### Crystals of space group Cm that contain nitrogen: volume per atom, minimum direct gap, effective hole mass and density

Calculations with PBE in VASP provide the volume per atom, minimum direct gap, effective hole mass and density of the 6 crystals of space group Cm that contain nitrogen shown in the table below.

| crystal | volume per atom (Å³) | minimum direct gap (eV) | hole mass (mₑ) | density (g/cm³) |
|---|---|---|---|---|
| Ga2B3P2N3 | 10.48 | 1.9 | 0.37 | 4.372 |
| InP2N3 | 14.83 | 0.6 | 0.64 | 4.082 |
| YSc4B2N7 | 12.08 | 0.8 | 0.90 | 3.814 |
| Y2Sc3Al3N8 | 11.60 | 1.3 | 2.54 | 4.524 |
| YSc2AlN4 | 11.75 | 1.3 | 0.48 | 4.626 |
| ScAlGaInN4 | 10.69 | 2.0 | 0.62 | 6.067 |

Of the crystals listed, ScAlGaInN4 has the highest density, at 6.067 g/cm³, and YSc4B2N7 the lowest density, at 3.814 g/cm³. A larger minimum direct gap is, for the most part, accompanied by a higher density. One departure concerns Ga2B3P2N3 and YSc2AlN4. With a minimum direct gap of 1.9 eV, Ga2B3P2N3 exceeds YSc2AlN4 (1.3 eV), while its density, at 4.372 g/cm³, is lower than that of YSc2AlN4, at 4.626 g/cm³.